**Results for crystals of space group Pmc2_1: volume per atom, longitudinal speed of sound and minimum optical phonon frequency**

The table lists volume per atom, longitudinal speed of sound and minimum optical phonon frequency for 11 crystals of space group Pmc2_1, calculated with MACE-MPA-0 in MACE.

| crystal | volume per atom (Å³) | longitudinal speed of sound (km/s) | min. optical phonon at Γ (cm⁻¹) |
|---|---|---|---|
| Zn2AgBiO4 | 14.2 | 3.47 | 18.3 |
| ScTaGa2Pt2 | 16.6 | 4.39 | 59.1 |
| ScTaGa2Pd2 | 16.7 | 4.50 | 66.8 |
| Ta2NbP3 | 16.0 | 4.73 | 34.2 |
| ScTaGa2Ni2 | 15.0 | 4.74 | 44.2 |
| NiPdSiGe | 14.2 | 5.17 | 104.4 |
| Ni2SiGe | 12.9 | 5.81 | 121.4 |
| ZrGeO4 | 12.1 | 5.85 | 74.6 |
| ZrNiSi2 | 15.0 | 6.22 | 60.3 |
| SrSc2HfO6 | 12.4 | 6.45 | 87.9 |
| MnRuP2 | 12.4 | 7.09 | 117.7 |

Minimum optical phonon frequency ranges from 18.3 cm⁻¹ for Zn2AgBiO4 to 121.4 cm⁻¹ for Ni2SiGe. On the whole, longitudinal speed of sound follows minimum optical phonon frequency. Entries with a higher minimum optical phonon frequency mostly show a higher longitudinal speed of sound. Compare NiPdSiGe (minimum optical phonon frequency 104.4 cm⁻¹, longitudinal speed of sound 5.17 km/s) with ZrNiSi2 (minimum optical phonon frequency 60.3 cm⁻¹, longitudinal speed of sound 6.22 km/s). Here the crystal with the higher minimum optical phonon frequency has the lower longitudinal speed of sound. The comparison of Ni2SiGe with SrSc2HfO6 gives a further deviation. Although the minimum optical phonon frequency of Ni2SiGe is higher (121.4 cm⁻¹ against 87.9 cm⁻¹), the longitudinal speed of sound of Ni2SiGe is lower (5.81 km/s against 6.45 km/s). Of the crystals in the table, 3 contain germanium. Their mean minimum optical phonon frequency is 100.1 cm⁻¹, compared with 61.1 cm⁻¹ for the others.